## Results for crystals that contain zirconium: effective hole mass, density, formation energy and volume per atom

Calculated values of effective hole mass, density, formation energy and volume per atom are reported here for 7 crystals that contain zirconium. All calculations used r2SCAN as implemented in VASP 6.6.1.

| crystal | structure | hole mass (mₑ) | density (g/cm³) | formation energy (eV/atom) | volume per atom (Å³) |
|---|---|---|---|---|---|
| ZrRuTe | half-Heusler | 0.70 | 8.521 | -0.8327 | 20.8 |
| Zr2Sn2SeS7 | Cm | 0.73 | 4.121 | -1.0634 | 24.3 |
| ZrSnO3 | P4mm | 0.54 | 5.916 | -2.6384 | 14.5 |
| Li2ZrWO6 | R3 | 2.27 | 5.953 | -2.8133 | 10.7 |
| ZrHfSi2O8 | Amm2 | 1.49 | 5.642 | -2.9016 | 11.1 |
| Zr2SiGeO8 | I-4 | 1.56 | 5.566 | -3.1134 | 10.2 |
| Sr3Zr2SnO9 | P4/mmm | 1.35 | 5.588 | -3.2307 | 14.0 |

Zr2Sn2SeS7 has the largest volume per atom, at 24.3 Å³. Zr2SiGeO8 has the smallest, at 10.2 Å³. Where the volume per atom is larger, the effective hole mass is usually smaller. Compared with ZrSnO3, Zr2Sn2SeS7 has a larger volume per atom (24.3 Å³ against 14.5 Å³) but a larger effective hole mass (0.73 mₑ against 0.54 mₑ), contrary to the tendency.